Computed longitudinal speed of sound and bulk modulus across crystals of three elements

Calculations with SevenNet-l3i5 in SevenNet 0.13.0 provided the longitudinal speed of sound and bulk modulus of 9 crystals of three elements, which are summarized in the table below. Note on the table: the mean atomic mass follows from the formula and is not an output of the calculations.

```
crystal            longitudinal speed of sound (km/s)  bulk modulus (GPa)  mean atomic mass (u)
Bi2TeC (Cm)                                      2.93                48.8                 139.4
KBrO4 (I4_1/a)                                   3.06                16.1                  30.5
HfSe2O6 (P2_1/c)                                 3.42                31.8                  48.0
Si2GeSn5 (Cm)                                    3.81                48.4                  90.3
TaAgRu2 (Heusler)                                4.70               232.0                 122.7
Hf3NbO8 (C222)                                   5.49               179.7                  63.0
IrWO5 (Amm2)                                     5.88               191.8                  65.2
Al2RhRu (P2/m)                                   6.16               203.0                  64.5
Zr4NbN5 (R-3m)                                   7.46               253.1                  52.8
```

When the crystals are compared pairwise, the one with the higher longitudinal speed of sound mostly has the higher bulk modulus too. Against this trend, HfSe2O6 has a higher longitudinal speed of sound than Bi2TeC (3.42 km/s versus 2.93 km/s), and still the bulk modulus of HfSe2O6 is lower: 31.8 GPa against 48.8 GPa.